**The lattice parameter a and band gap of crystals of space group P4/nmm that contain fluorine**

The table collects calculated lattice parameter a and band gap for 7 crystals of space group P4/nmm that contain fluorine. The method was PBE+D3(BJ), and the program GPAW.

```
crystal  a (Å)  band gap (eV)
BaAuTeF  4.567           0.74
BaCuTeF  4.395           0.94
SrIF     4.252           4.40
BaSnF4   4.395           3.52
BaAgTeF  4.520           1.63
BaLiTeF  4.479           2.62
In2BiF   4.067           0.00
```

Ordering the crystals by band gap does not bring any evident order to their lattice parameter a. In the series BaCuTeF 4.395 Å, BaAgTeF 4.520 Å, BaAuTeF 4.567 Å, only one element changes, moving down its group, and the lattice parameter a rises at each step. Averaged over the 4 crystals that contain tellurium, the lattice parameter a is 4.490 Å. Over the remaining crystals it is 4.238 Å.